Using VASP with PBEsol, we computed change in volume per atom and density of states near the Fermi level for 17 point defects in crystals that contain zirconium. The values follow.

| crystal | crystal structure | defect | change in volume (%) | DOS within 0.4 eV of the Fermi level (states/eV per atom) |
|---|---|---|---|---|
| ZrTiN2 | R-3m | 25% W | -2.36 | 0.41 |
| ZrHfTiN3 | P3m1 | V-doped, cell of 24 atoms | -2.11 | 0.37 |
| ZrCo2 | cubic Laves | 12.5% Nb | -0.86 | 1.27 |
| NaZrAl4 | Pm | Zn-doped, cell of 24 atoms | -0.54 | 0.47 |
| Zr3W3C5 | Cm | 11.1% Hf | -0.27 | 0.36 |
| ZrAlCu | Imma | 12.5% Hf | -0.26 | 0.94 |
| ZrMoCS | P-6m2 | 12.5% P | -0.18 | 0.46 |
| ZrBeB | P-6m2 | Sc-doped, cell of 24 atoms | 0.07 | 0.46 |
| Zr2Ir | I4/mcm | Ag-doped, cell of 24 atoms | 0.13 | 1.17 |
| ZrTi4N5 | I4/m | O-doped, cell of 30 atoms | 0.29 | 0.43 |
| Zr3TiSi4 | Pm | Al-doped, cell of 32 atoms | 0.74 | 0.36 |
| ZrHfCo4Si4 | P4/mmm | 12.5% Ge | 0.93 | 0.58 |
| MgZrInC | P-6m2 | B-doped, cell of 32 atoms | 1.09 | 0.33 |
| ZrAl3 | I4/mmm | 4.17% Hg | 1.12 | 0.27 |
| ZrCo2Si2 | I4/mmm | Ru-doped, cell of 25 atoms | 1.72 | 0.56 |
| Zr2Hf3N5 | R-3m | 6.67% Cl | 3.30 | 0.33 |
| ZrTiVN3 | P3m1 | P-doped, cell of 24 atoms | 5.03 | 0.47 |

Of all entries, P-doped ZrTiVN3 has the largest change in volume per atom, at 5.03 %, and ZrTiN2 with 25% W the smallest, at -2.36 %. In this set, the density of states near the Fermi level does not follow the change in volume per atom in any clear way.